For 9 crystals that contain tungsten, the densities of states near the Fermi level were calculated with HSE06 in VASP, and the table gathers the results. The atomic positions and cell shapes were taken from r2SCAN relaxations done beforehand. No calculation is behind the mean atomic mass. The formula of each crystal determines it.

| crystal | DOS within 0.2 eV of the Fermi level (states/eV per atom) | mean atomic mass (u) |
|---|---|---|
| PtW3 (Pm-3n) | 0.67 | 186.7 |
| W2Ge (P-31m) | 0.34 | 146.8 |
| PtWMo2 (Amm2) | 0.59 | 142.7 |
| W2Si (P-31m) | 0.29 | 131.9 |
| Rh7W (Fm-3m) | 0.60 | 113.0 |
| Ta2WMoN4 (P3m1) | 0.24 | 87.2 |
| TaNbWC3 (P3m1) | 0.31 | 82.3 |
| TiNbWC3 (P3m1) | 0.26 | 60.1 |
| WSiC2 (Pmc2_1) | 0.22 | 59.0 |

The highest density of states near the Fermi level in the table belongs to PtW3, at 0.67 states/eV per atom, and the lowest density of states near the Fermi level to WSiC2, at 0.22 states/eV per atom. A higher mean atomic mass generally goes with a higher density of states near the Fermi level here, although individual crystals may not follow it. The rule does not hold for every pair. W2Ge has a higher mean atomic mass than Rh7W (146.8 u against 113.0 u), yet a lower density of states near the Fermi level (0.34 states/eV per atom against 0.60 states/eV per atom).